This table holds calculated maximum atomic spin moment and maximum gap near the Fermi level for 14 point defects in crystals that contain oxygen. The calculations used WC and were run in SIESTA. Before these calculations, all structures had been relaxed with r2SCAN.

| crystal | crystal structure | defect | max. spin moment of an atom (μB) | max. gap near the Fermi level (eV) |
|---|---|---|---|---|
| MnGeO3 | R-3 | Sn-doped, cell of 40 atoms | 4.425 | 1.004 |
| CaFe2Si4O12 | C2 | F-doped, cell of 38 atoms | 4.023 | 0.933 |
| KNbO3 | Amm2 | Ru-doped, cell of 40 atoms | 1.648 | 0.611 |
| GeO2 | Pbcn | V-doped, cell of 24 atoms | 0.915 | 1.571 |
| Cd2GeSn2O8 | C2/m | V-doped, cell of 26 atoms | 0.910 | 0.990 |
| PbTiO3 | P4mm | Rh-doped, cell of 40 atoms | 0.720 | 1.381 |
| Zr3HfO8 | I-42m | Ta-doped, cell of 48 atoms | 0.619 | 3.748 |
| In2SiGeO7 | Cm | P-doped, cell of 33 atoms | 0.556 | 0.693 |
| LaCuO2 | R-3m | 25% Cd | 0.340 | 1.380 |
| MgSiO3 | R-3 | Sb-doped, cell of 40 atoms | 0.286 | 2.952 |
| AgReO4 | I4_1/a | W-doped, cell of 24 atoms | 0.142 | 1.884 |
| Zr3GeO8 | I-42m | Lu-doped, cell of 24 atoms | 0.102 | 3.850 |
| Cd2SiGeO6 | R3 | Ga-doped, cell of 40 atoms | 0.081 | 1.852 |
| Li6BrClO2 | P4/mmm | Br vacancy, cell of 39 atoms | 0.076 | 2.333 |

The largest maximum gap near the Fermi level is found for Lu-doped Zr3GeO8, with 3.850 eV. The smallest is found for Ru-doped KNbO3, with 0.611 eV. Crystals with a larger maximum atomic spin moment mostly have a smaller maximum gap near the Fermi level. V-doped GeO2 and P-doped In2SiGeO7 go against this tendency. V-doped GeO2 has the larger maximum atomic spin moment of the two (0.915 μB against 0.556 μB). Yet its maximum gap near the Fermi level is larger: 1.571 eV against 0.693 eV. Another case is Ta-doped Zr3HfO8 compared with Ga-doped Cd2SiGeO6. Ta-doped Zr3HfO8 has the larger maximum atomic spin moment of the two, 0.619 μB, while Ga-doped Cd2SiGeO6 has 0.081 μB. However, the maximum gap near the Fermi level of Ta-doped Zr3HfO8 is 3.748 eV, which is larger than the value for Ga-doped Cd2SiGeO6, 1.852 eV.